**Crystals of space group Cmmm: formation energies**

This memo covers 9 crystals of space group Cmmm. Their formation energies were calculated with GPAW using PBE, and the results are tabulated below. Mean atomic mass is included for reference. It is set by the formula and is not a calculated quantity.

| crystal | mean atomic mass (u) | formation energy (eV/atom) |
|---|---|---|
| BaHfInSn2 | 134 | -0.2366 |
| ZrTiSe4 | 76 | -1.0820 |
| ZrHfS4 | 66 | -1.4672 |
| Ta3RuO8 | 64 | -2.3252 |
| BaSr2Sn3O9 | 54 | -2.1663 |
| NbMoSi4 | 50 | -0.4648 |
| TaVAl6 | 49 | -0.2968 |
| WSiO4 | 46 | -2.1286 |
| GeTeO4 | 44 | -1.0868 |

Of the crystals listed, BaHfInSn2 has the highest formation energy (-0.2366 eV/atom) and Ta3RuO8 the lowest (-2.3252 eV/atom). In this table there is no clear relationship between formation energy and mean atomic mass. For the 4 entries that contain oxygen, the mean formation energy is -1.9267 eV/atom. The remaining entries have a mean of -0.7095 eV/atom.